Here are transverse speed of sound and maximum zone-centre phonon frequency without LO shift of 14 crystals of three elements. Every number comes from a PET-OMat-S calculation in UPET 0.3.1.

```
crystal    structure  transverse speed of sound (km/s)  max. phonon at Γ, no LO shift (cm⁻¹)
In2Cu9Sn       P-3m1                              1.89                                   203
Pb7Te2S5        C2/m                              1.75                                   204
Lu3Sc5Se       P-62m                              2.20                                   211
Cu4Ag3Rh        Pmm2                              1.88                                   213
CoPd5Ge3        Amm2                              1.99                                   260
Nb3Mn3Al2        R3m                              2.86                                   333
Nb2Co3Ni    P6_3/mmc                              2.90                                   355
TaNb3P4         C2/m                              2.79                                   408
Zr4Hf3N7        C2/m                              3.64                                   507
TaNb4C5         C2/m                              4.24                                   626
HfNbO4            Pc                              3.31                                   685
TiVO4             Pc                              4.78                                   756
Ge3Sn3N8         P-6                              3.03                                   810
Ta2VO6       P-42_1m                              3.34                                   845
```

- Transverse speed of sound ranges from 1.75 km/s for Pb7Te2S5 to 4.78 km/s for TiVO4.
- Crystals with a higher transverse speed of sound tend to have a higher maximum zone-centre phonon frequency without LO shift as well, though not without exceptions.
- Zr4Hf3N7 and Ge3Sn3N8 do not fit the tendency. The transverse speed of sound of Zr4Hf3N7 is higher (3.64 km/s against 3.03 km/s), while its maximum zone-centre phonon frequency without LO shift is lower (507 cm⁻¹ against 810 cm⁻¹).
- For the 3 entries that contain oxygen, the average transverse speed of sound comes to 3.81 km/s, and for the remainder to 2.65 km/s.